## Elastic constant C12, transverse speed of sound, density and mean nearest-neighbour distance of crystals of four elements

Each of the 9 crystals of four elements in the table has its elastic constant C12, transverse speed of sound, density and mean nearest-neighbour distance listed, as calculated with PET-OMat-S in UPET.

| crystal | C12 (GPa) | transverse speed of sound (km/s) | density (g/cm³) | mean nearest-neighbour distance (Å) |
|---|---|---|---|---|
| Mg2Cu4Te3S3 (P3m1) | 50 | 1.5 | 4.653 | 2.362 |
| MgCu4SeS4 (R3m) | 63 | 1.8 | 4.187 | 2.282 |
| BaSrPCl (P4/mmm) | 30 | 2.4 | 3.758 | 3.173 |
| Hf2MnZnO6 (R3) | 145 | 2.4 | 7.811 | 2.058 |
| BaTiFe2O6 (R3) | 100 | 3.2 | 5.293 | 2.043 |
| Hf4TiNbN6 (P3m1) | 157 | 3.4 | 11.556 | 2.228 |
| V4MoAs4C (P3m1) | 84 | 3.7 | 7.221 | 2.412 |
| TaNbMoP3 (P3m1) | 111 | 3.9 | 8.254 | 2.508 |
| Y3Sc2InN6 (P3m1) | 95 | 4.3 | 5.755 | 2.362 |

Hf4TiNbN6 tops the table in elastic constant C12 with 157 GPa, while BaSrPCl comes last with 30 GPa. In most pairs, the crystal with the higher density also has the higher elastic constant C12. An exception appears with V4MoAs4C (density 7.221 g/cm³, elastic constant C12 84 GPa) and BaTiFe2O6 (density 5.293 g/cm³, elastic constant C12 100 GPa): the crystal with the higher density, V4MoAs4C, has the lower elastic constant C12.